Crystals of space group Pm-3m that contain oxygen, calculated volume per atom and density

The 6 crystals of space group Pm-3m that contain oxygen in the table come with their volume per atom and density. These are TPSS results from VASP 6.6.1. The mean atomic mass is not a calculated result. It follows from the formula.

```
crystal	mean atomic mass (u)	volume per atom (Å³)	density (g/cm³)
SrCa3O4	34	14.9	3.788
Sr3CaO4	46	16.6	4.585
Ca3GaO	41	22.1	3.095
Ca3SnO	51	22.6	3.746
Sr3GaO	70	27.2	4.255
Ba3GaO	100	31.8	5.195
```

In this table, volume per atom and mean atomic mass tend to rise together. Compare Ca3GaO (volume per atom 22.1 Å³, mean atomic mass 41 u) with Sr3CaO4 (volume per atom 16.6 Å³, mean atomic mass 46 u). Here the crystal with the larger volume per atom has the lower mean atomic mass. Averaged over the 3 crystals that contain gallium, the volume per atom is 27.0 Å³. For the rest it is 18.0 Å³.